### Table of density, lattice parameter a, formation energy and Young's modulus for crystals of space group P2

Using SevenNet, the density, lattice parameter a, formation energy and Young's modulus of 9 crystals of space group P2 were calculated with SevenNet-l3i5. The results are tabulated below. Whether all of these crystals can be made is not shown by calculations of this kind, and some exist only on paper.

\begin{tabular}{lrrrr}
\hline
crystal & density (g/cm³) & a (Å) & formation energy (eV/atom) & Young's modulus (GPa) \\
\hline
Si3SnO8 & 5.130 & 4.31 & -2.2241 & 342 \\
ZrHfSiGeO8 & 6.657 & 4.84 & -2.8009 & 227 \\
TaNbVSi6 & 6.421 & 4.72 & -0.4763 & 183 \\
Ti2TaSi4Ge2 & 6.572 & 4.85 & -0.4815 & 178 \\
TiNbVSi6 & 4.758 & 4.71 & -0.5218 & 169 \\
TiVSi2Ge2 & 5.770 & 4.79 & -0.3818 & 166 \\
LuTa2InO8 & 8.550 & 4.96 & -2.8214 & 163 \\
HfNbSi2O8 & 5.692 & 5.27 & -2.6665 & 141 \\
TiSiO4 & 2.285 & 5.97 & -2.8940 & 50 \\
\hline
\end{tabular}

In general, the Young's modulus is lower where the lattice parameter a is larger. One exception is given by ZrHfSiGeO8 and TiNbVSi6, with values of lattice parameter a of 4.84 Å and 4.71 Å and values of Young's modulus of 227 GPa and 169 GPa. Here the crystal with the larger lattice parameter a, ZrHfSiGeO8, has the higher Young's modulus. The highest Young's modulus in the table is found for Si3SnO8 (342 GPa), the lowest for TiSiO4 (50 GPa). A mean Young's modulus of 141 GPa is found for the 4 crystals that contain titanium. For the others, the mean is 211 GPa.